Outward shift of the neighbours and maximum shift of a host atom for point defects in crystals that contain titanium

The following values are calculated, not measured: outward shift of the neighbours and maximum shift of a host atom for 12 point defects in crystals that contain titanium, obtained with EAM in LAMMPS.

| crystal | crystal structure | defect | mean outward shift of neighbours (Å) | max. shift of a host atom (Å) |
|---|---|---|---|---|
| TiW | Cmmm | Ti vacancy, cell of 31 atoms | −0.09 | 0.13 |
| TiAl | WC type | Al-on-Ti antisite, cell of 36 atoms | −0.01 | 0.01 |
| TiAl2 | I4_1/amd | Al vacancy (next to 6 Al and 6 Ti), cell of 23 atoms | −0.01 | 0.04 |
| Zr2Ti3 | Cm | Zr-on-Ti antisite (site 4 of 6), cell of 30 atoms | 0.03 | 0.05 |
| TiW7 | P2/m | W vacancy (site 3 of 4), cell of 31 atoms | −0.06 | 0.08 |
| TiTaMo4 | Amm2 | Mo-on-Ta antisite, cell of 36 atoms | −0.01 | 0.02 |
| TiAlCu | P3m1 | Ti vacancy, cell of 26 atoms | −0.05 | 0.07 |
| ZrTi2 | P6/mmm | Ti-on-Zr antisite, cell of 36 atoms | −0.02 | 0.03 |
| TiNi | P2_1/m | Ni vacancy, −1.5% biaxial strain in the (010) plane, cell of 23 atoms | −0.04 | 0.44 |
| TiTaNi4 | F-43m | Ti vacancy, cell of 23 atoms | −0.01 | 0.01 |
| TiW2 | Cmmm | W vacancy (site 3 of 3), cell of 35 atoms | −0.10 | 0.15 |
| Ti3Al | P6_3/mmc | Al-on-Ti antisite, cell of 24 atoms | −0.01 | 0.02 |

As a rule, though not without exceptions, a larger outward shift of the neighbours goes together with a smaller maximum shift of a host atom in this table. One departure from the trend: the Zr-on-Ti antisite in Zr2Ti3 has a larger outward shift of the neighbours than the Al-on-Ti antisite in TiAl (0.03 Å versus −0.01 Å), while its maximum shift of a host atom is larger (0.05 Å versus 0.01 Å). The outward shift of the neighbours ranges from −0.10 Å for the W vacancy in TiW2 to 0.03 Å for the Zr-on-Ti antisite in Zr2Ti3. A mean outward shift of the neighbours of −0.08 Å is found for the 3 crystals that contain tungsten, compared with −0.01 Å for the remainder.